Listed below are 11 crystals of space group Pm together with their longitudinal speeds of sound. These values were obtained from calculations with PET-OMat-S performed in UPET 0.3.1. The mean atomic mass required no calculation of the crystal and was obtained from the formula alone.

<table>
<tr><th>crystal</th><th>longitudinal speed of sound (km/s)</th><th>mean atomic mass (u)</th></tr>
<tr><td>HfSiC2</td><td>5.26</td><td>58</td></tr>
<tr><td>CoPt3Si3Ge</td><td>4.78</td><td>100</td></tr>
<tr><td>NiPd3SiGe3</td><td>4.74</td><td>78</td></tr>
<tr><td>Ti4Ni4Si3Ge</td><td>6.76</td><td>49</td></tr>
<tr><td>Ni3PdPt2SiGe2</td><td>4.49</td><td>94</td></tr>
<tr><td>V3Ga3N8</td><td>6.60</td><td>34</td></tr>
<tr><td>V3Ni4Si</td><td>5.95</td><td>52</td></tr>
<tr><td>SiGe</td><td>6.11</td><td>50</td></tr>
<tr><td>Al3In5Sb6As2</td><td>3.85</td><td>96</td></tr>
<tr><td>SiGe3Sn2N8</td><td>6.81</td><td>43</td></tr>
<tr><td>Co3PdSi3Ge</td><td>6.16</td><td>55</td></tr>
</table>

Of the crystals in the table, SiGe3Sn2N8 had the highest longitudinal speed of sound, at 6.81 km/s, and Al3In5Sb6As2 the lowest, at 3.85 km/s. Crystals with a higher mean atomic mass generally had a lower longitudinal speed of sound. This did not hold for CoPt3Si3Ge and Ni3PdPt2SiGe2. The mean atomic mass of CoPt3Si3Ge, 100 u, exceeded that of Ni3PdPt2SiGe2, 94 u, but the longitudinal speed of sound of CoPt3Si3Ge was higher, at 4.78 km/s against 4.49 km/s.